Crystals of space group Cmmm: formation energy and density

The table lists the formation energy and density of 7 crystals of space group Cmmm, calculated with PBE in VASP. Unlike the other columns, the mean atomic mass follows directly from the formula.

| crystal | formation energy (eV/atom) | mean atomic mass (u) | density (g/cm³) |
|---|---|---|---|
| Sc3AlN4 | -1.655 | 27.23 | 4.2 |
| CoPd3Si8 | -0.266 | 50.24 | 5.4 |
| Ta2IrRuO8 | -1.850 | 65.27 | 9.4 |
| W3S8 | -0.142 | 73.45 | 5.9 |
| CoNiPd2 | 0.054 | 82.62 | 10.3 |
| CaAg2Pt3 | -0.348 | 140.18 | 11.8 |
| Hg4Te3S | 0.151 | 152.15 | 8.7 |

The density ranges from 4.2 g/cm³ for Sc3AlN4 to 11.8 g/cm³ for CaAg2Pt3. In most cases, a crystal with a higher mean atomic mass also has a higher density.

Hg4Te3S has a higher mean atomic mass than CoNiPd2 (152.15 u against 82.62 u). Its density, at 8.7 g/cm³, is nevertheless lower than the 10.3 g/cm³ of CoNiPd2. Despite heavier atoms, Hg4Te3S has the lower density of the two. Its atoms take up more room, 29.0 Å³ per atom compared with 13.3 Å³ for CoNiPd2, and density is mean atomic mass over volume per atom.

The volumes given by PBE are usually slightly above measured values, and the densities slightly below.